For this report I calculated the band gaps of 13 crystals of three elements, using HSE03 in VASP 6.6.1, and the results are gathered in the table below. All structures had first been relaxed with rev-vdW-DF2, and these relaxed structures were then used for the calculations. It should be said that the mean atomic mass is taken from the formula and is not an output of the calculations.

| crystal | structure | band gap (eV) | mean atomic mass (u) |
|---|---|---|---|
| CdSnS2 | P4mm | 0.00 | 74 |
| HgSnS2 | P4mm | 0.00 | 96 |
| GeSb2Te4 | R3m | 0.31 | 118 |
| MoTeSe | P-6m2 | 0.79 | 101 |
| Sc2Ge2Te5 | P-3m1 | 0.90 | 97 |
| CdPTe3 | R-3 | 0.90 | 105 |
| Ge3SnSe4 | Pm | 0.92 | 82 |
| Sc2Ge2Se5 | P-3m1 | 1.07 | 70 |
| Ge2SeS | Pmn2_1 | 1.21 | 64 |
| Sc2Ge2S5 | P-3m1 | 1.24 | 44 |
| Ge2SeS | Cc | 1.30 | 64 |
| Cr2I3Cl3 | Amm2 | 1.67 | 74 |
| AlB5N6 | Amm2 | 3.52 | 14 |

For Sc2Ge2S5 1.24 eV, Sc2Ge2Se5 1.07 eV, Sc2Ge2Te5 0.90 eV, where one element moves down a group, each step gives a lower value of the band gap. In most cases a larger band gap goes with a lower mean atomic mass. CdPTe3 and CdSnS2 are a case where the tendency fails, since CdPTe3 has the larger band gap (0.90 eV compared with 0.00 eV) but a mean atomic mass that is higher (105 u compared with 74 u). If the table is split into the 3 crystals that contain tin and the remainder, the mean band gap is 0.31 eV for the first group and 1.29 eV for the second.